## Crystals of the Cu3Au type that contain tungsten, computed lattice parameter a and formation energy

Calculated lattice parameter a and formation energy for 6 crystals of the Cu3Au type that contain tungsten follow. Method: PBEsol, program: unnamed code.

| crystal | a (Å) | formation energy (eV/atom) |
|---|---|---|
| NbW3 | 4.0394 | 0.505 |
| AgW3 | 3.9693 | 0.499 |
| W3Mo | 3.9888 | 0.481 |
| CuW3 | 3.8809 | 0.285 |
| RuW3 | 3.9350 | 0.255 |
| NiW3 | 3.8607 | 0.167 |

Lattice parameter a and formation energy tend to rise together: where lattice parameter a is larger, formation energy is usually higher. An exception: W3Mo has a larger lattice parameter a than AgW3 (3.9888 Å, 3.9693 Å), while its formation energy of 0.481 eV/atom is lower than the 0.499 eV/atom of AgW3. The highest formation energy in the table belongs to NbW3 (0.505 eV/atom), the lowest to NiW3 (0.167 eV/atom).